# Crystals of space group C2/m: density of states near the Fermi level, density and volume per atom

For 7 crystals of space group C2/m, the density of states near the Fermi level, density and volume per atom were calculated with PBEsol, using VASP 6.6.1. The results are gathered in the table below.

<table>
<tr><th>crystal</th><th>DOS within 0.2 eV of the Fermi level (states/eV per atom)</th><th>density (g/cm³)</th><th>volume per atom (Å³)</th></tr>
<tr><td>La5PN4</td><td>0.1</td><td>6.521</td><td>19.901</td></tr>
<tr><td>GaInSbAs</td><td>0.4</td><td>7.051</td><td>22.446</td></tr>
<tr><td>ZrHfCo4Si4</td><td>0.5</td><td>7.858</td><td>13.054</td></tr>
<tr><td>In2Cu</td><td>0.3</td><td>8.113</td><td>20.002</td></tr>
<tr><td>Fe2Ni</td><td>0.9</td><td>9.117</td><td>10.345</td></tr>
<tr><td>Co2Rh</td><td>1.5</td><td>10.549</td><td>11.584</td></tr>
<tr><td>Hf4TiN5</td><td>0.4</td><td>12.575</td><td>10.985</td></tr>
</table>

The volume per atom ranges from 10.345 Å³ for Fe2Ni to 22.446 Å³ for GaInSbAs. Crystals with a higher density tend to have a smaller volume per atom. We should not read too much into this tendency. For GaInSbAs the density is 7.051 g/cm³ and for La5PN4 it is 6.521 g/cm³, so GaInSbAs has the higher density. Its volume per atom, however, is larger, at 22.446 Å³ against 19.901 Å³. GaInSbAs has more volume per atom than La5PN4, yet it is denser. This follows from its heavier atoms, with a mean atomic mass of 95 u against 78 u, since density is that mass divided by the volume per atom.